Calculated electron affinity, ionisation energy, minimum direct gap and surface energy of films that contain zinc

Calculated values of electron affinity, ionisation energy, minimum direct gap and surface energy are given below for 7 films that contain zinc. All calculations were performed with PBEsol in the unnamed plane-wave code.

```
crystal,crystal structure,film,electron affinity (eV),ionisation energy (eV),minimum direct gap (eV),surface energy (J/m²)
LaZnPO(100),P4/nmm,12.0 Å,2.860,3.888,1.028,0.98
ZnAlNO(100),Pca2_1,8.2 Å,3.848,5.668,1.909,1.61
ZnMoO4(001),P2/c,9.7 Å,5.043,7.738,2.871,0.80
ZnCd2S3(100),C2,6.0 Å,4.042,5.965,1.923,0.48
Zn2Hg3Te4Se(11-20),R3m,8.8 Å,4.106,5.105,1.000,0.15
NaScZn4N4(100),P2/m,11.5 Å,2.886,3.682,0.796,0.77
Zn4SeS3(11-20),P3m1,5.7 Å,3.474,6.134,2.660,0.47
```

The ionisation energy ranges from 3.682 eV for NaScZn4N4(100) to 7.738 eV for ZnMoO4(001). In general, the ionisation energy is higher where the minimum direct gap is larger. Not all crystals follow this pattern. For LaZnPO(100), the minimum direct gap is 1.028 eV and thus larger than the 1.000 eV of Zn2Hg3Te4Se(11-20), while the ionisation energy of LaZnPO(100) (3.888 eV) is lower than that of Zn2Hg3Te4Se(11-20) (5.105 eV).